# Table of surface energy and mean nearest-neighbour distance for films that contain arsenic

For 12 films that contain arsenic, the table gives the surface energy and mean nearest-neighbour distance as calculated with SevenNet-0 in SevenNet.

| crystal | crystal structure | film | surface energy (J/m²) | mean nearest-neighbour distance (Å) |
|---|---|---|---|---|
| In2SbAs(11-20) | R3m | 11.1 Å | 0.332 | 2.715 |
| LaMnAs(100) | P4/nmm | 4.0 Å | 0.818 | 2.658 |
| Al2InSb2As(11-20) | P3m1 | 8.7 Å | 0.354 | 2.604 |
| Al2InBi2As(010) | Cm | 8.9 Å | 0.342 | 2.587 |
| AlInAs2(11-20) | R3m | 10.4 Å | 0.452 | 2.509 |
| AlGa2In2As5(11-20) | R3m | 4.1 Å | 0.370 | 2.487 |
| Al4SbAs2P(11-20) | R3m | 10.2 Å | 0.531 | 2.436 |
| AlAs(110) | zinc blende | 6.0 Å | 0.593 | 2.432 |
| Al3GaAs3P(010) | Cm | 10.0 Å | 0.635 | 2.401 |
| Al5As3P2(11-20) | R3m | 8.0 Å | 0.659 | 2.388 |
| NiAs(11-20) | NiAs type | 3.6 Å | 0.539 | 2.334 |
| GaInAsN(11-20) | P3m1 | 5.4 Å | 0.013 | 2.164 |

The mean nearest-neighbour distance ranges from 2.164 Å for GaInAsN(11-20) to 2.715 Å for In2SbAs(11-20). For these crystals, mean nearest-neighbour distance and surface energy are not clearly related.